# Crystals of space group C2/m: calculated Debye temperature, shear modulus and maximum zone-centre phonon frequency without LO shift

The table contains 10 crystals of space group C2/m. For each crystal it shows the Debye temperature, shear modulus and maximum zone-centre phonon frequency without LO shift, calculated with SevenNet-0 in SevenNet. Some of these crystals exist only on paper. Calculations like these do not show which of them can be made.

\begin{tabular}{lrrr}
\hline
crystal & elastic Debye temperature (K) & shear modulus (GPa) & max. phonon at Γ, no LO shift (cm⁻¹) \\
\hline
ZrSi2GeO8 & 782.16 & 126 & 854.3 \\
Zr5C2N3 & 595.49 & 120 & 579.0 \\
Y6ScInN8 & 512.98 & 83 & 546.4 \\
Zr2HfN3 & 476.17 & 99 & 475.4 \\
ZrNbSi4 & 413.50 & 50 & 382.0 \\
HfRuSn2O6 & 380.85 & 57 & 714.8 \\
LaYCu2O4 & 292.65 & 26 & 677.5 \\
Cu2PtRh & 292.41 & 56 & 243.7 \\
GaInSb2 & 156.51 & 13 & 108.4 \\
NiBi2 & 106.09 & 9 & 177.7 \\
\hline
\end{tabular}

As a rule of thumb for this table, the higher the shear modulus, the higher the Debye temperature. Not every pair of crystals follows it. Compare Zr2HfN3 and Y6ScInN8. Zr2HfN3 has the higher shear modulus, 99 GPa against 83 GPa. Its Debye temperature, however, is lower: 476.17 K against 512.98 K. Among these crystals, the Debye temperature ranges from 106.09 K for NiBi2 to 782.16 K for ZrSi2GeO8.